We list below the mean nearest-neighbour distance, effective electron mass, effective hole mass and minimum direct gap of 6 crystals that contain hafnium. None of these numbers is measured: all come from r2SCAN calculations run in the unnamed code.

```
crystal	mean nearest-neighbour distance (Å)	electron mass (mₑ)	hole mass (mₑ)	minimum direct gap (eV)
BaHfAl2O6 (R32)	1.993	0.60	1.064	3.823
HfO2 (Pca2_1)	2.060	1.98	1.959	5.165
SrSc2HfO6 (P4/mmm)	2.125	0.70	1.058	2.128
Zr3HfO8 (R-3m)	2.196	0.94	0.713	4.228
HfS2 (P4_2/nmc)	2.516	0.48	0.440	1.137
HfSe2 (P4_2/nmc)	2.651	0.46	0.324	0.586
```

The mean nearest-neighbour distance and the effective hole mass tend to move in opposite directions: crystals with a larger mean nearest-neighbour distance usually have a smaller effective hole mass. One exception: HfO2 has a larger mean nearest-neighbour distance than BaHfAl2O6 (2.060 Å against 1.993 Å), while its effective hole mass is larger (1.959 mₑ against 1.064 mₑ). The mean nearest-neighbour distance ranges from 1.993 Å for BaHfAl2O6 up to 2.651 Å for HfSe2.